Calculated band gaps for crystals of space group P3m1

Below are the band gaps for 11 crystals of space group P3m1, calculated with HSE06 as implemented in the unnamed plane-wave code. The crystal structures were relaxed beforehand with PBEsol. Unlike the other columns, the mean atomic mass is simply worked out from the formula.

```
crystal      band gap (eV)  mean atomic mass (u)
LaSc3O6               4.93                 36.98
Cu2AuSn               0.00                110.69
TiVMo2N4              0.00                 43.34
LiCuBrF               2.24                 42.35
MgZn2O3               3.04                 33.84
Mn2CdHgS4             1.31                 68.89
Ta2NbCrN4             0.00                 70.35
Ta3NbN2               0.00                110.63
CuAgI2                2.50                106.30
Sr3ZrTiRuO9           0.00                 43.13
CaZnO2                2.99                 34.36
```

Despite a very similar mean atomic mass, 42.35 u and 43.13 u, the band gap of LiCuBrF (2.24 eV) is clearly different from that of Sr3ZrTiRuO9 (0.00 eV). As a rough rule in this table, the band gap is smaller for crystals whose mean atomic mass is higher, although not every pair follows it. This does not hold for CuAgI2 and Sr3ZrTiRuO9: the mean atomic mass of CuAgI2 is higher (106.30 u compared with 43.13 u), but its band gap is larger, 2.50 eV against 0.00 eV. For the 3 crystals that contain nitrogen, the mean band gap is 0.00 eV. The rest of the table averages 2.13 eV.